**Calculated maximum atomic spin moments for crystals that contain lanthanum**

Listed below are the maximum atomic spin moments of 10 crystals that contain lanthanum, as calculated with AM05 in SIESTA 5.4.2. Before these calculations, all structures were relaxed with PBE. Unlike the other columns, the mean atomic mass is simply worked out from the formula.

| crystal | structure | max. spin moment of an atom (μB) | mean atomic mass (u) |
|---|---|---|---|
| LaFeTe3 | cubic perovskite | 2.47 | 116 |
| LaCrPO | P4/nmm | 2.06 | 59 |
| BaSrLaRuO6 | R3 | 1.88 | 56 |
| Sr2LaRuO6 | R-3 | 1.88 | 51 |
| LaTiRuSnO6 | F-43m | 0.50 | 50 |
| La2AlRuO6 | I4/m | 0.70 | 50 |
| BaLaCo2O6 | P4/mmm | 1.76 | 49 |
| La2CrFeO6 | R-3 | 3.82 | 48 |
| LaCrO3 | Pnma | 2.64 | 48 |
| La2TiAl3O9 | Cmmm | 1.01 | 37 |

If you sort the crystals by maximum atomic spin moment, the mean atomic mass does not rise or fall in any clear pattern. Averaged over the 3 crystals that contain chromium, the maximum atomic spin moment is 2.84 μB. For the remaining crystals the mean is 1.46 μB. Of all crystals here, LaTiRuSnO6 comes out with the smallest maximum atomic spin moment, 0.50 μB. At the other end is La2CrFeO6, with 3.82 μB.